Calculated values of density, formation energy, band gap and volume per atom across crystals of space group P-1

We compute the density, formation energy, band gap and volume per atom of 10 crystals of space group P-1 with r2SCAN, using VASP, and collect the results in the table below.

| crystal | density (g/cm³) | formation energy (eV/atom) | band gap (eV) | volume per atom (Å³) |
|---|---|---|---|---|
| TiWMoSnS8 | 4.700 | −0.7755 | 0.0 | 20.692 |
| TaV3B4 | 8.132 | −0.8596 | 0.0 | 9.623 |
| Mg6ZnCdS8 | 3.391 | −1.4180 | 2.2 | 17.756 |
| ZnGe2O5 | 5.778 | −1.7771 | 2.8 | 10.440 |
| Hf2N2O | 10.697 | −2.4787 | 2.4 | 12.450 |
| V2AlGaO8 | 4.771 | −2.5890 | 2.2 | 9.473 |
| Zr7P4O8 | 4.818 | −2.6104 | 0.8 | 16.153 |
| ScV2GaO8 | 4.667 | −2.7205 | 2.3 | 10.216 |
| Zr7N4O8 | 5.831 | −3.0808 | 3.1 | 12.329 |
| Hf3SnO8 | 7.836 | −3.3711 | 4.6 | 13.812 |

A larger band gap mostly goes with a lower formation energy in this set. Compared with Zr7P4O8, ZnGe2O5 has a larger band gap (2.8 eV against 0.8 eV), yet a higher formation energy (−1.7771 eV/atom against −2.6104 eV/atom), contrary to the trend.